Results for crystals of space group I-4m2: mean nearest-neighbour distance and maximum zone-centre phonon frequency without LO shift

Here we summarize PBE calculations in VASP of the mean nearest-neighbour distance and maximum zone-centre phonon frequency without LO shift for 11 crystals of space group I-4m2.

```
crystal     mean nearest-neighbour distance (Å)  max. phonon at Γ, no LO shift (cm⁻¹)
RbCd2AsTe                                2.8923                                171.01
Mg5TeSe2S2                               2.5613                                343.84
In3As2N                                  2.4680                                366.74
In5Sb3As2                                2.7744                                194.59
RbZn2AsS                                 2.5156                                314.74
TaAlO4                                   1.9508                                710.44
TiSnS4                                   2.4472                                358.53
GaIn2As2N                                2.3748                                390.62
AlIn2Sb3                                 2.7916                                294.53
SnBi                                     3.2078                                 82.38
Y2GaInN4                                 2.1930                                574.26
```

Of all the crystals listed, SnBi has the largest mean nearest-neighbour distance (3.2078 Å) and TaAlO4 the smallest (1.9508 Å). Crystals with a larger mean nearest-neighbour distance mostly have a lower maximum zone-centre phonon frequency without LO shift, though the trend is not strict. One exception is Mg5TeSe2S2, with a mean nearest-neighbour distance of 2.5613 Å and a maximum zone-centre phonon frequency without LO shift of 343.84 cm⁻¹, compared with RbZn2AsS, with a mean nearest-neighbour distance of 2.5156 Å and a maximum zone-centre phonon frequency without LO shift of 314.74 cm⁻¹. Its mean nearest-neighbour distance is larger, but its maximum zone-centre phonon frequency without LO shift is higher. Not every crystal here is known to be makeable. Calculations like these cannot show that, and some of the crystals exist only on paper.